We calculated the volume per atom and density of 8 crystals of space group Pmmm with PBE, using the unnamed code, and the results are collected in the table. The mean atomic mass is not a calculated result. It follows directly from the formula.

| crystal | volume per atom (Å³) | density (g/cm³) | mean atomic mass (u) |
|---|---|---|---|
| SnTe | 31.3 | 6.52 | 123 |
| Zr2Pd2Se | 29.7 | 5.30 | 95 |
| SnO3 | 13.9 | 4.98 | 42 |
| Si3Se2 | 22.0 | 3.65 | 48 |
| MgO | 12.5 | 2.68 | 20 |
| B | 6.8 | 2.65 | 11 |
| RbYP | 54.3 | 2.09 | 68 |
| Al | 27.7 | 1.62 | 27 |

As a rule, though not a strict one, the crystals with a larger volume per atom are also those with a higher mean atomic mass. The tendency does not always hold. For RbYP the volume per atom is 54.3 Å³, for SnTe it is 31.3 Å³. The mean atomic mass of RbYP is 68 u, which is lower than the 123 u of SnTe.